# Table of density of states at the Fermi level and mean nearest-neighbour distance for crystals of space group R-3m

This table contains calculated values of density of states at the Fermi level and mean nearest-neighbour distance for 10 crystals of space group R-3m. The calculations used PBEsol and were carried out in VASP 6.6.1.

| crystal | DOS at the Fermi level (states/eV per atom) | mean nearest-neighbour distance (Å) |
|---|---|---|
| MgPb | 0.302 | 3.15 |
| Hg2TeS | 0.554 | 2.83 |
| MnPd | 0.729 | 2.66 |
| Tl2CS | 0.559 | 2.59 |
| MgSiP2 | 0.389 | 2.48 |
| Zn6As3P | 0.185 | 2.46 |
| CoRuSi2Ge2 | 0.313 | 2.35 |
| YNbC2 | 0.176 | 2.30 |
| ScNbC2 | 0.158 | 2.24 |
| LiWO2 | 0.208 | 2.07 |

Density of states at the Fermi level ranges from 0.158 states/eV per atom for ScNbC2 to 0.729 states/eV per atom for MnPd. Crystals with a higher density of states at the Fermi level mostly have a larger mean nearest-neighbour distance as well. The tendency does not hold for Tl2CS compared with MgPb. Although the density of states at the Fermi level of Tl2CS is higher (0.559 states/eV per atom against 0.302 states/eV per atom), its mean nearest-neighbour distance, 2.59 Å, is smaller than the 3.15 Å of MgPb.